## Computed band gaps of crystals that contain indium

This table holds calculated band gaps for 6 crystals that contain indium. The calculations used revTPSS and were run in VASP. For the structures, I used the result of a relaxation with HSE06 done before these runs. The mean atomic mass column is derived from the formulas, not from the calculations.

```
crystal	mean atomic mass (u)	band gap (eV)
InCoAgSe3 (Cm)	86	0.2
Ba2Al3InO8 (P3)	43	3.1
InCdSbSe (R3m)	107	0.0
Ba2GaIn3O8 (P3)	58	1.9
CuInS2 (R-3m)	61	1.1
MgInAgSe3 (Cm)	81	0.4
```

Here the ranking by mean atomic mass and the ranking by band gap are exact opposites.